**Progress table: maximum atomic spin moment and volume per atom of crystals of space group Pna2_1**

So far I have finished 13 crystals of space group Pna2_1. The table shows their maximum atomic spin moment and volume per atom, all calculated with PBE+U in VASP.

\begin{tabular}{lrr}
\hline
crystal & max. spin moment of an atom (μB) & volume per atom (Å³) \\
\hline
CsMnSnO4 & 3.78 & 20.8 \\
CsCoSiO4 & 3.05 & 17.7 \\
CsMnGeO4 & 3.89 & 17.7 \\
RbVSiO4 & 1.87 & 17.4 \\
RbFeSiO4 & 4.25 & 17.0 \\
RbCoAsO4 & 2.70 & 17.6 \\
CsNiAsO4 & 1.80 & 18.4 \\
RbMnGeO4 & 3.87 & 16.4 \\
CsCrGeO4 & 2.89 & 18.7 \\
KCrAsO4 & 3.72 & 16.4 \\
KNiPO4 & 1.80 & 14.6 \\
KCoGeO4 & 3.03 & 16.4 \\
MnCrO3 & 4.04 & 10.2 \\
\hline
\end{tabular}

CsMnSnO4 comes out with the largest volume per atom in the table, 20.8 Å³, while the smallest volume per atom, 10.2 Å³, belongs to MnCrO3. As far as these results go, there is no clear link between volume per atom and maximum atomic spin moment. The volume per atom of CsCoSiO4, 17.7 Å³, is close to that of RbVSiO4, 17.4 Å³. The maximum atomic spin moment is not, since I get 3.05 μB and 1.87 μB.